## Crystals of space group C2/m: electronic permittivity, volume per atom and static permittivity

The electronic permittivity, volume per atom and static permittivity of 6 crystals of space group C2/m are given in the table below. None of these values is measured: each was calculated with PBEsol in the unnamed plane-wave code. The calculations say nothing about whether all these crystals can be made, and a number of them exist only on paper.

| crystal | electronic relative permittivity | volume per atom (Å³) | static relative permittivity |
|---|---|---|---|
| LuNbO4 | 4.4 | 14.647 | 39 |
| Ca2MgHg3O6 | 4.5 | 15.673 | 8 |
| ZnCd2C3N6 | 4.8 | 12.118 | 14 |
| Zn2CdC3N6 | 4.9 | 11.274 | 16 |
| Y2ScCu3O6 | 5.4 | 14.177 | 12 |
| ScAlN2 | 8.1 | 9.822 | 40 |

The volume per atom is largest for Ca2MgHg3O6, at 15.673 Å³, and smallest for ScAlN2, at 9.822 Å³. On the whole, crystals with a larger volume per atom have a lower electronic permittivity, although the pattern is not perfect. Ca2MgHg3O6 goes against this. Its volume per atom is larger than that of LuNbO4 (15.673 Å³ against 14.647 Å³), yet its electronic permittivity is higher (4.5 against 4.4).